# Crystals of three elements: calculated maximum atomic spin moment and band gap

Using GPAW at the LDA+U level, the maximum atomic spin moment and band gap were computed for 6 crystals of three elements, and the table below reports them. The mean atomic mass listed here is derived from the formula, not computed by the workflow.

```
crystal          max. spin moment of an atom (μB)  band gap (eV)  mean atomic mass (u)
LiCoO2 (P4/mmm)                              2.82          0.000                    24
LiVO2 (P4/mmm)                               1.90          0.000                    22
BiFeO3 (P4mm)                                4.03          1.541                    63
FeH2O2 (P-3m1)                               3.61          1.717                    18
ScFeO3 (P4mm)                                4.01          2.377                    30
NiH2O2 (P-3m1)                               1.77          3.376                    19
```

Looking at the maximum atomic spin moment column, BiFeO3 stands at the top with 4.03 μB, whereas NiH2O2, at 1.77 μB, has the smallest maximum atomic spin moment of the table. For most pairs of crystals in the table, the one whose mean atomic mass is higher also has the larger maximum atomic spin moment. One exception is LiVO2 compared with FeH2O2. Although the mean atomic mass of LiVO2 is higher, at 22 u against 18 u, its maximum atomic spin moment of 1.90 μB is smaller than the 3.61 μB of FeH2O2. Averaged over the 3 crystals that contain iron, the maximum atomic spin moment is 3.88 μB. For the rest of the table the mean is 2.16 μB.